# Crystals of space group P2/m: densities of states near the Fermi level

We calculate the densities of states near the Fermi level of 7 crystals of space group P2/m with PBE in SIESTA and collect the values in the table below. We take the crystal structures from an earlier relaxation with PBE+D3(BJ). The mean atomic mass does not come from the calculations. It follows from the formula.

\begin{tabular}{lrr}
\hline
crystal & mean atomic mass (u) & DOS within 0.2 eV of the Fermi level (states/eV per atom) \\
\hline
HfVS4 & 59.61 & 0.46 \\
VSnSe4 & 80.92 & 0.56 \\
VInSe4 & 80.27 & 0.56 \\
NbPtS4 & 69.37 & 0.61 \\
HfPtTe4 & 147.33 & 0.36 \\
NbPtTe4 & 133.06 & 0.65 \\
NbPtSe4 & 100.64 & 0.61 \\
\hline
\end{tabular}

HfPtTe4 shows the lowest density of states near the Fermi level, 0.36 states/eV per atom, and NbPtTe4 the highest, 0.65 states/eV per atom. Knowing the density of states near the Fermi level tells us little about the mean atomic mass here. We split the table: the 3 crystals that contain niobium average 0.62 states/eV per atom in density of states near the Fermi level, the others 0.49 states/eV per atom.